The data cover 11 crystals that contain tellurium. Their mean nearest-neighbour distance and density were computed in the unnamed plane-wave code at the rVV10 level. No calculation was needed for the mean atomic mass. The formula determines it.

| crystal | structure | mean nearest-neighbour distance (Å) | density (g/cm³) | mean atomic mass (u) |
|---|---|---|---|---|
| Na2TeO3 | Pma2 | 2.0486 | 3.810 | 37 |
| Si2Te | Cmcm | 2.4492 | 3.852 | 61 |
| Ag2TeO3 | Pma2 | 2.0675 | 6.705 | 65 |
| Cu2Ge2TeSe2S | Pm | 2.5472 | 5.813 | 74 |
| GeTe | wurtzite | 2.8300 | 4.652 | 100 |
| PbSb2Te2S2 | R-3m | 3.0024 | 6.090 | 110 |
| ZrTe2 | Pa-3 | 2.9596 | 6.135 | 115 |
| Hf4Te3Se3S2 | P3m1 | 2.7289 | 7.160 | 116 |
| ZrW2MoTe8 | Pm | 2.8065 | 7.979 | 131 |
| WSnTe4 | P3m1 | 2.8993 | 7.427 | 135 |
| Bi4Te5Se | Cm | 2.9814 | 7.436 | 155 |

The mean nearest-neighbour distance ranges from 2.0486 Å for Na2TeO3 to 3.0024 Å for PbSb2Te2S2. In most cases, the crystal with the larger mean nearest-neighbour distance also has the higher mean atomic mass. Some pairs break this pattern. PbSb2Te2S2 and ZrW2MoTe8 form an exception. The mean nearest-neighbour distance of PbSb2Te2S2 is 3.0024 Å, against 2.8065 Å for ZrW2MoTe8. The mean atomic mass of PbSb2Te2S2 is 110 u, which is lower than the 131 u of ZrW2MoTe8.